### Films with (110) faces, calculated surface energy and mean nearest-neighbour distance

Calculated surface energy and mean nearest-neighbour distance for 10 films with (110) faces. Method MACE-MPA-0, program MACE 0.3.16.

```
crystal         crystal structure    film  surface energy (J/m²)  mean nearest-neighbour distance (Å)
Ge2N2O(110)                  Imm2   5.9 Å                   1.47                                 1.77
ScTaO4(110)                I4_1md   7.1 Å                   0.99                                 1.94
ZnF2(110)                  rutile  13.3 Å                   0.39                                 2.03
AlRe2B2(110)                 Cmmm  11.7 Å                   2.57                                 2.07
ScAl2InN4(110)               Imma  10.8 Å                   0.85                                 2.08
HfN(110)                rock salt   7.9 Å                   2.38                                 2.18
NiPtRu2(110)                 Pmmm   8.7 Å                   1.92                                 2.55
Ga2NiPt(110)               P4/mmm   6.4 Å                   0.64                                 2.57
Ni2PdPt(110)                 Pmmm   4.3 Å                   1.58                                 2.58
InAgSe2(110)                I-42d   8.6 Å                   0.28                                 2.60
```

Mean nearest-neighbour distance versus surface energy: no discernible pattern.